# A table of density of states near the Fermi level and work function for films with (10-10) faces

This table gives calculated density of states near the Fermi level and work function for 8 films with (10-10) faces. The calculations used PBE and were run in Quantum ESPRESSO 7.5. Before the calculations, each structure was relaxed with PBEsol.

| crystal | crystal structure | film | DOS within 0.2 eV of the Fermi level (states/eV per atom) | work function (eV) |
|---|---|---|---|---|
| Ti2Ga(10-10) | – | 8 Å, Ga at the surface | 1.59 | 3.869 |
| Tc(10-10) | hcp | 4.7 Å | 1.17 | 4.548 |
| Ni3Te4Cl2(10-10) | – | 10 Å, Cl at the surface | 0.53 | 5.477 |
| LiTiS2(10-10) | P-3m1 | 14.7 Å | 0.52 | 4.598 |
| ZnNiTe2(10-10) | P-3m1 | 3.7 Å | 0.47 | 4.465 |
| ZrTaN2(10-10) | P-3m1 | 10.4 Å | 0.47 | 4.002 |
| TaMoN2(10-10) | P-3m1 | 9.9 Å | 0.40 | 4.230 |
| CuAu2Sn(10-10) | – | 8 Å, Cu at the surface | 0.30 | 4.824 |

In this set, the work function and the density of states near the Fermi level seem to vary independently of each other. By density of states near the Fermi level, Ti2Ga(10-10) comes out on top with 1.59 states/eV per atom and CuAu2Sn(10-10) at the bottom with 0.30 states/eV per atom. Tc(10-10) and LiTiS2(10-10) are almost level in work function, at 4.548 eV and 4.598 eV. In density of states near the Fermi level they are well apart, at 1.17 states/eV per atom and 0.52 states/eV per atom.